Maximum atomic spin moment and maximum gap near the Fermi level of point defects in crystals that contain oxygen

The table below lists 14 point defects in crystals that contain oxygen. For each crystal it gives the maximum atomic spin moment and maximum gap near the Fermi level. All values were calculated with revPBE in SIESTA. All structures had been relaxed in advance. That relaxation used PBE, a different method.

<table>
<tr><th>crystal</th><th>crystal structure</th><th>defect</th><th>max. spin moment of an atom (μB)</th><th>max. gap near the Fermi level (eV)</th></tr>
<tr><td>Li2NiW2O8</td><td>P-1</td><td>W vacancy, cell of 25 atoms</td><td>0.9</td><td>0.3</td></tr>
<tr><td>MgZn3O4</td><td>Cm</td><td>Mn-doped, cell of 32 atoms</td><td>4.5</td><td>0.5</td></tr>
<tr><td>MgZn5O6</td><td>Cm</td><td>Cu-doped, cell of 24 atoms</td><td>0.6</td><td>0.6</td></tr>
<tr><td>MnZnO2</td><td>P1</td><td>O vacancy (site 3 of 4), cell of 31 atoms</td><td>4.3</td><td>0.9</td></tr>
<tr><td>AlBi3O6</td><td>R3</td><td>Sn-doped, cell of 30 atoms</td><td>0.4</td><td>1.1</td></tr>
<tr><td>NbVO5</td><td>Cm</td><td>V interstitial, cell of 29 atoms</td><td>1.2</td><td>1.4</td></tr>
<tr><td>Ba2LaSbO6</td><td>R-3</td><td>P-doped, cell of 40 atoms</td><td>0.7</td><td>1.9</td></tr>
<tr><td>AlInO3</td><td>R32</td><td>In vacancy, cell of 39 atoms</td><td>0.5</td><td>2.1</td></tr>
<tr><td>SiO2</td><td>C2</td><td>Sb-doped, cell of 24 atoms</td><td>0.4</td><td>3.4</td></tr>
<tr><td>LuYSi2O7</td><td>C2</td><td>7.14% N</td><td>0.7</td><td>3.5</td></tr>
<tr><td>GeSnP4O14</td><td>P1</td><td>25% Si</td><td>0.3</td><td>3.7</td></tr>
<tr><td>HfO2</td><td>P2_1/c</td><td>Cu-doped, cell of 24 atoms</td><td>0.4</td><td>3.7</td></tr>
<tr><td>Al2O3</td><td>C2/m</td><td>F interstitial, cell of 31 atoms</td><td>0.2</td><td>4.4</td></tr>
<tr><td>LuY3O6</td><td>R3</td><td>F interstitial, cell of 31 atoms</td><td>0.1</td><td>4.7</td></tr>
</table>

The maximum gap near the Fermi level is largest for the F interstitial in LuY3O6. Its value is 4.7 eV. The maximum gap near the Fermi level is smallest for the W vacancy in Li2NiW2O8. Its value is 0.3 eV. The maximum atomic spin moment and the maximum gap near the Fermi level tend to move in opposite directions. Where the maximum atomic spin moment is larger, the maximum gap near the Fermi level is usually smaller. A few crystals may not follow this. Take LuYSi2O7 with 7.14% N and Sn-doped AlBi3O6 as a counterexample. Their maximum atomic spin moment values are 0.7 μB and 0.4 μB. Their maximum gap near the Fermi level values are 3.5 eV and 1.1 eV. So LuYSi2O7 with 7.14% N has the larger maximum atomic spin moment, but its maximum gap near the Fermi level is larger. The V interstitial in NbVO5 and Cu-doped MgZn5O6 give a further exception. Look first at the maximum atomic spin moment. The V interstitial in NbVO5 has 1.2 μB, and Cu-doped MgZn5O6 has 0.6 μB. Now look at the maximum gap near the Fermi level. The V interstitial in NbVO5 has 1.4 eV, and Cu-doped MgZn5O6 has 0.6 eV. So the maximum gap near the Fermi level of the V interstitial in NbVO5 is larger, even though its maximum atomic spin moment is larger. Let us compare averages. The 3 crystals that contain zinc have a mean maximum gap near the Fermi level of 0.7 eV. The rest have a mean maximum gap near the Fermi level of 2.7 eV.